Here we look at 10 crystals that contain oxygen. Their minimum direct gaps were calculated with HSE06, using VASP 6.6.1, and are collected in the table. The atomic positions and cell shapes come from an earlier relaxation with PBEsol. No calculation is needed for the mean atomic mass, which is determined by the formula alone.

| crystal | structure | mean atomic mass (u) | minimum direct gap (eV) |
|---|---|---|---|
| HfO2 | Pa-3 | 70.16 | 6.17 |
| BaSrZr2O6 | Imm2 | 50.34 | 5.20 |
| Li3PO4 | I4/mmm | 14.47 | 5.12 |
| ZrTi3O8 | Pm | 30.23 | 4.77 |
| NaInW2O8 | P2 | 52.79 | 4.51 |
| ScNbO4 | Pmn2_1 | 33.64 | 3.90 |
| SrHfTiSnO6 | Pmm2 | 52.87 | 3.84 |
| Ba3ZrTi2O9 | P-3m1 | 49.53 | 3.80 |
| BaSn2PbO6 | Amm2 | 67.79 | 3.40 |
| NbPb2AsO6 | Pmm2 | 67.82 | 1.49 |

Knowing the minimum direct gap of a crystal here tells us little about its mean atomic mass. Looking down the minimum direct gap column, the largest value belongs to HfO2 (6.17 eV) and the smallest to NbPb2AsO6 (1.49 eV).